## Results for crystals of three elements: band gap and mean nearest-neighbour distance

For 15 crystals of three elements I calculated the band gap and mean nearest-neighbour distance with WC, using SIESTA. The results are in the table. The mean atomic mass was derived from the formula rather than from the runs.

```
crystal           mean atomic mass (u)  band gap (eV)  mean nearest-neighbour distance (Å)
Y3MgTl2 (P-3m1)                  116.6           0.00                                 3.16
Sc2InPd (F-43m)                   77.8           0.00                                 2.91
LiBeP (P4/nmm)                    15.6           1.15                                 2.34
CaCdO2 (P4/mmm)                   46.1           0.00                                 2.26
Nb2Cd2O7 (Fd-3m)                  47.5           1.94                                 2.05
AlGaO3 (R3c)                      28.9           3.65                                 1.89
ScInN2 (C2/m)                     46.9           1.43                                 2.26
La2CrO6 (I-42m)                   47.3           2.40                                 1.99
Ca4ClF7 (Pm)                      27.4           6.05                                 2.28
TiNbO4 (Cmmm)                     34.1           0.00                                 1.98
AgBiSe2 (R3m)                    118.7           0.97                                 2.69
NaZnSb (P4/nmm)                   70.0           0.00                                 2.91
BaSrO2 (P-6m2)                    64.2           2.57                                 2.61
NbSi5C6 (P3m1)                    25.4           0.00                                 1.92
MgCdTe2 (R3m)                     98.0           1.36                                 2.81
```

There was a general tendency for a larger mean nearest-neighbour distance to go with a higher mean atomic mass. One exception was LiBeP: its mean nearest-neighbour distance was larger than that of La2CrO6 (2.34 Å against 1.99 Å), yet its mean atomic mass was lower (15.6 u against 47.3 u).

Another exception was Ca4ClF7. Its mean nearest-neighbour distance of 2.28 Å was larger than the 2.05 Å of Nb2Cd2O7, but its mean atomic mass, 27.4 u, was lower than the 47.5 u of Nb2Cd2O7. Of all the crystals in the table, Y3MgTl2 came out with the largest mean nearest-neighbour distance, 3.16 Å, while AlGaO3 came out with the smallest mean nearest-neighbour distance, 1.89 Å.